For 10 crystals of space group I4/mmm, the elastic constant C12 and maximum zone-centre phonon frequency without LO shift listed in the table are results of calculations carried out with UPET 0.3.1 at the PET-OMAD-S level. Unlike the other entries, the mean atomic mass is taken from the formula rather than from the calculations.

| crystal | C12 (GPa) | mean atomic mass (u) | max. phonon at Γ, no LO shift (cm⁻¹) |
|---|---|---|---|
| CaC2 | 29.03 | 21.4 | 1856.0 |
| Ba2HgH6 | 7.95 | 53.5 | 1395.3 |
| Sr2HgH6 | 9.56 | 42.4 | 1370.8 |
| HfH2 | 135.60 | 60.2 | 1359.0 |
| Ca2HgH6 | 14.02 | 31.9 | 1283.1 |
| Zr2Hf5C7 | 166.64 | 82.8 | 613.5 |
| SrCo2Si2 | 62.33 | 52.3 | 400.4 |
| TaNi2 | 230.89 | 99.4 | 247.6 |
| LuAg2 | 85.26 | 130.2 | 136.7 |
| Au2Sn | 97.53 | 170.9 | 129.1 |

Of the crystals in the table, CaC2 has the highest maximum zone-centre phonon frequency without LO shift, at 1856.0 cm⁻¹, while Au2Sn has the lowest, at 129.1 cm⁻¹. On the whole, the mean atomic mass and the maximum zone-centre phonon frequency without LO shift move in opposite directions: where the mean atomic mass is higher, the maximum zone-centre phonon frequency without LO shift is usually lower. A counterexample is provided by Ba2HgH6, whose mean atomic mass is higher than that of Ca2HgH6 (53.5 u against 31.9 u) while its maximum zone-centre phonon frequency without LO shift is higher (1395.3 cm⁻¹ against 1283.1 cm⁻¹). Averaged over the 4 crystals that contain hydrogen, the maximum zone-centre phonon frequency without LO shift is 1352.0 cm⁻¹, while the other crystals average 563.9 cm⁻¹.